### Table of surface energy and mean nearest-neighbour distance for films with (110) faces

The table holds calculated surface energy and mean nearest-neighbour distance. It covers 13 films with (110) faces. The calculations used PET-OMat-S in UPET.

| crystal | crystal structure | film | surface energy (J/m²) | mean nearest-neighbour distance (Å) |
|---|---|---|---|---|
| HfSiO4(110) | I4_1/amd | 9.3 Å | 1.22 | 1.7258 |
| SiSnC2(110) | I-42d | 5.0 Å | 2.04 | 1.8439 |
| YTaO4(110) | C2/c | 4.7 Å | 0.93 | 1.9474 |
| TaC(110) | zinc blende | 8.4 Å | 2.04 | 2.0439 |
| ZrTiN2(110) | P4/mmm | 8.8 Å | 1.04 | 2.1361 |
| ZrTaC2(110) | P4/mmm | 9.2 Å | 1.33 | 2.2285 |
| GdYN2(110) | P4/mmm | 9.8 Å | 0.90 | 2.3521 |
| AlP(110) | zinc blende | 9.7 Å | 0.89 | 2.3557 |
| CoNi(110) | P4/mmm | 3.5 Å | 2.45 | 2.3708 |
| CoPt(110) | P4/mmm | 7.6 Å | 2.18 | 2.5750 |
| MnGa(110) | P4/mmm | 7.7 Å | 1.29 | 2.6214 |
| ThPdSn(110) | half-Heusler | 7.1 Å | 1.21 | 2.8493 |
| SrAg2(110) | Imma | 4.1 Å | 0.64 | 2.9186 |

The mean nearest-neighbour distance does not predict the surface energy here. No clear tendency is visible. GdYN2(110) and CoNi(110) have nearly the same mean nearest-neighbour distance: 2.3521 Å and 2.3708 Å. Their surface energy differs clearly: 0.90 J/m² and 2.45 J/m². The mean nearest-neighbour distance ranges from 1.7258 Å for HfSiO4(110) to 2.9186 Å for SrAg2(110).